### Table of band gaps for crystals of space group Pmm2

The table below lists the band gaps of 15 crystals of space group Pmm2, calculated with WC in GPAW 26.7.0. The crystal structures had been relaxed with PBE beforehand. The mean atomic mass is obtained from the formula of each compound and is therefore not an outcome of the calculations.

| crystal | mean atomic mass (u) | band gap (eV) |
|---|---|---|
| Sn2Pb2TeSeS2 | 115.31 | 0.0 |
| SrZr2PbO6 | 57.33 | 3.3 |
| CrW3O12 | 49.72 | 0.0 |
| MgZn2HgSe4 | 83.94 | 0.6 |
| ZrTaC2 | 74.05 | 0.0 |
| SrTi2PbO6 | 48.65 | 2.2 |
| Ca2NbFeO6 | 32.49 | 0.0 |
| W3SeO12 | 51.40 | 0.5 |
| W3MoO12 | 52.47 | 0.3 |
| SrHf2PbO6 | 74.78 | 3.2 |
| Y2ScAlN4 | 38.22 | 0.7 |
| Ta2O5 | 63.13 | 1.9 |
| GaInSbAs | 95.31 | 0.0 |
| Ti2NbVSi4 | 43.99 | 0.0 |
| NbFePb2O6 | 65.91 | 0.5 |

The series SrTi2PbO6 2.2 eV, SrZr2PbO6 3.3 eV, SrHf2PbO6 3.2 eV replaces one element by successive members further down the same group. The band gap neither rises nor falls consistently over these steps. No clear relation between band gap and mean atomic mass can be seen in this table. Averaged over the 3 crystals that contain strontium, the band gap is 2.9 eV. The average for the other crystals is 0.4 eV.

Band gaps calculated with WC are usually smaller than measured ones.